Films that contain aluminium: band gap and electron affinity

The table below lists the band gap and electron affinity of 14 films that contain aluminium, all calculated with r2SCAN in the unnamed plane-wave code.

```
crystal             crystal structure    film  band gap (eV)  electron affinity (eV)
Al2Ga2GeO8(001)                  C2/m  15.2 Å          2.151                   4.843
Al2SiGeO7(010)                     Cm   3.9 Å          1.850                   4.110
AlGaO3(11-20)                     R-3   7.4 Å          3.037                   4.270
Sc2AlInN4(11-20)                 R-3m   7.9 Å          1.030                   2.988
AlBN2(010)                     Pmc2_1  20.1 Å          2.538                   2.846
AlGaAsN(11-20)                   P3m1  10.6 Å          0.637                   4.015
AlGa3PN3(010)                      Cm   8.3 Å          1.635                   3.615
Al2Ga2InSb5(11-20)                R3m   8.8 Å          0.978                   3.928
AlGaBAs3(11-20)                  P3m1   9.6 Å          0.879                   4.330
Y3AlN4(11-20)                    R-3m   5.0 Å          0.486                   2.586
LiAlO2(11-20)                    R-3m  14.0 Å          4.282                   1.777
Al2GaAs2P(11-20)                 P3m1   7.9 Å          1.505                   4.105
AlAgHg2S4(100)                  I-42m   5.8 Å          2.378                   4.187
AlGaTeO6(100)                 P-42_1m   9.1 Å          1.811                   6.300
```

- No obvious pattern links the band gap of these crystals to their electron affinity.
- Mean electron affinity: 4.426 eV for the 8 crystals that contain gallium, 3.082 eV for all the others.
- Of the crystals listed, AlGaTeO6(100) has the largest electron affinity, at 6.300 eV, whilst LiAlO2(11-20) has the smallest, at 1.777 eV.